### Calculated band gap, density and volume per atom for crystals of space group C2/m that contain oxygen

What follows are calculated band gap, density and volume per atom for 8 crystals of space group C2/m that contain oxygen. I did the calculations in CP2K 2026.2 at the revPBE+D3(BJ) level. Unlike the other columns, the mean atomic mass needs no calculation. The formula determines it.

```
crystal	band gap (eV)	density (g/cm³)	volume per atom (Å³)	mean atomic mass (u)
MgSiO3	4.636	3.299	10.11	20.1
Al2O3	4.822	3.638	9.31	20.4
Li2AlGaO4	4.843	4.345	8.34	21.8
Mg2As2O7	3.061	3.840	12.20	28.2
Ca10ZnCdO12	3.237	3.964	13.45	32.1
Zn2As2O7	1.840	4.850	12.22	35.7
Cd2As2O7	1.608	5.178	14.19	44.2
In2Ge2O7	1.833	5.515	13.33	44.3
```

Where the volume per atom is larger, the band gap is mostly smaller. An exception I noticed is Ca10ZnCdO12: its volume per atom of 13.45 Å³ is above the 12.22 Å³ of Zn2As2O7, but its band gap, 3.237 eV, is larger than the 1.840 eV I get for Zn2As2O7. I find almost equal volumes per atom for Ca10ZnCdO12 and In2Ge2O7, 13.45 Å³ and 13.33 Å³, yet the band gap is 3.237 eV for one and 1.833 eV for the other. I get the largest band gap for Li2AlGaO4 (4.843 eV) and the smallest band gap for Cd2As2O7 (1.608 eV). For the 3 crystals that contain arsenic I get a mean band gap of 2.170 eV, against 3.874 eV for all the others.